## Calculated mean nearest-neighbour distance, elastic constant C13, elastic constant C11 and Poisson's ratio of crystals of three elements

You'll find 10 crystals of three elements listed below together with their mean nearest-neighbour distance, elastic constant C13, elastic constant C11 and Poisson's ratio, each calculated with PBEsol using Quantum ESPRESSO 7.5.

| crystal | mean nearest-neighbour distance (Å) | C13 (GPa) | C11 (GPa) | Poisson's ratio |
|---|---|---|---|---|
| Al2BN3 (P3m1) | 1.72 | 96.5 | 366.96 | 0.2934 |
| NaCoO2 (R-3m) | 2.02 | 79.2 | 337.31 | 0.2460 |
| TaV2N3 (P-6m2) | 2.09 | 148.1 | 651.04 | 0.2037 |
| KRhO2 (R-3m) | 2.21 | 72.4 | 280.13 | 0.2623 |
| ZnCd3S4 (P-4m2) | 2.46 | 57.6 | 97.88 | 0.3584 |
| Al2SbP (P-4m2) | 2.47 | 50.6 | 123.90 | 0.2738 |
| AlIn3P4 (P-4m2) | 2.48 | 56.8 | 126.85 | 0.2906 |
| RbYS2 (R-3m) | 2.88 | 26.2 | 90.34 | 0.2430 |
| SnPb2S3 (P-3m1) | 2.91 | 46.8 | 102.32 | 0.2654 |
| Rb4HCl3 (P4/mmm) | 3.16 | 5.1 | 26.66 | 0.2736 |

In most cases a larger mean nearest-neighbour distance goes with a lower elastic constant C13, although there are exceptions. The trend breaks down for TaV2N3 and Al2BN3. Although TaV2N3 has the larger mean nearest-neighbour distance of the two (2.09 Å and 1.72 Å), its elastic constant C13 is higher than that of Al2BN3 (148.1 GPa and 96.5 GPa).